The following entries cover 6 crystals that contain platinum. Their basal-plane Drude plasma energy, density and c-axis product of resistivity and mean free path are calculated values, obtained with PBE in VASP 6.6.1.

\begin{tabular}{lrrrr}
\hline
crystal & structure & basal-plane Drude plasma energy (eV) & density (g/cm³) & c-axis product of resistivity and mean free path (×10⁻¹⁶ Ω m²) \\
\hline
PdPt & R-3m & 7.44 & 16.226 & 4.67 \\
Ni3Pt & P-6m2 & 6.24 & 12.365 & 5.26 \\
AlCuPt & P3m1 & 6.49 & 10.974 & 8.09 \\
Co2Cu2Pt & R3m & 6.43 & 11.602 & 9.09 \\
FeNi2Pt & P4mm & 6.51 & 12.247 & 12.86 \\
PtTe2 & CdI2 type & 4.12 & 9.629 & 19.73 \\
\hline
\end{tabular}

Crystals with a higher density tend to have a smaller c-axis product of resistivity and mean free path, although the relation is not strict. Compared with AlCuPt, FeNi2Pt has the higher density (12.247 g/cm³ against 10.974 g/cm³) and yet the larger c-axis product of resistivity and mean free path (12.86 ×10⁻¹⁶ Ω m² against 8.09 ×10⁻¹⁶ Ω m²). The density is highest for PdPt and lowest for PtTe2, the two values being 16.226 g/cm³ and 9.629 g/cm³.